Computed mean nearest-neighbour distance, elastic constant C13 and elastic constant C33 for crystals of two elements

What the table holds is the mean nearest-neighbour distance, elastic constant C13 and elastic constant C33 of 15 crystals of two elements, and every value comes from a SevenNet-l3i5 calculation run in SevenNet.

| crystal | mean nearest-neighbour distance (Å) | C13 (GPa) | C33 (GPa) |
|---|---|---|---|
| AlCo2 (P-3m1) | 2.4483 | 148.2 | 355.5 |
| Ni4Ru5 (I4/mmm) | 2.5452 | 249.3 | 326.8 |
| NbPt8 (I4/mmm) | 2.7805 | 212.1 | 294.5 |
| Pd4W (I4/m) | 2.7180 | 176.1 | 235.1 |
| Cu7Au (P-6m2) | 2.5757 | 120.5 | 225.2 |
| Co7Ru (P4/mmm) | 2.4924 | 142.6 | 213.8 |
| Co7Cu (P4/mmm) | 2.4747 | 138.6 | 198.0 |
| Cu5As (R32) | 2.5939 | 112.0 | 178.2 |
| Cu5Sn3 (P-6m2) | 2.6015 | 66.3 | 129.9 |
| Al3Co (P4_2/mnm) | 2.3548 | 94.7 | 122.8 |
| Mg2Pt (P6_222) | 2.7403 | 57.1 | 118.3 |
| SiO2 (P3_121) | 1.6253 | 8.1 | 86.9 |
| ZnTe (wurtzite) | 2.6795 | 25.1 | 86.2 |
| Ge3As4 (P31c) | 2.4782 | 22.8 | 57.7 |
| Ca3Ag2 (P4/mbm) | 3.1360 | 28.3 | 37.4 |

Broadly, crystals with a higher elastic constant C13 also have a higher elastic constant C33, though not every pair follows this. Take Ca3Ag2 and SiO2, though. The elastic constant C13 of Ca3Ag2 is higher, 28.3 GPa to 8.1 GPa, but its elastic constant C33, at 37.4 GPa, is lower than the 86.9 GPa of SiO2.

If you put NbPt8 next to AlCo2, you see the tendency fail again. The elastic constant C13 of NbPt8 is higher (212.1 GPa against 148.2 GPa), but its elastic constant C33 (294.5 GPa) is lower than that of AlCo2 (355.5 GPa). Nothing in the table has an elastic constant C33 above that of AlCo2, 355.5 GPa, or below that of Ca3Ag2, 37.4 GPa.